# Lattice parameter a and effective hole mass of crystals with the rock-salt structure

The table below lists the lattice parameter a and effective hole mass of 10 crystals with the rock-salt structure, which we calculate with PBE+D3(BJ) in Quantum ESPRESSO 7.5.

| crystal | a (Å) | hole mass (mₑ) |
|---|---|---|
| MgO | 4.208 | 0.869 |
| NaH | 4.724 | 1.477 |
| MgS | 5.152 | 0.500 |
| CsF | 6.043 | 2.046 |
| NaI | 6.365 | 0.743 |
| BaSe | 6.592 | 0.464 |
| RbBr | 6.856 | 1.387 |
| KI | 7.003 | 1.011 |
| RbI | 7.321 | 1.112 |
| CsI | 7.699 | 1.229 |

Sorting by lattice parameter a does not bring the effective hole mass values into any clear order. Along NaI 0.743 mₑ, KI 1.011 mₑ, RbI 1.112 mₑ, CsI 1.229 mₑ, where one element moves down its group, the effective hole mass rises step by step. Of all crystals in the table, CsF has the largest effective hole mass (2.046 mₑ) and BaSe the smallest (0.464 mₑ).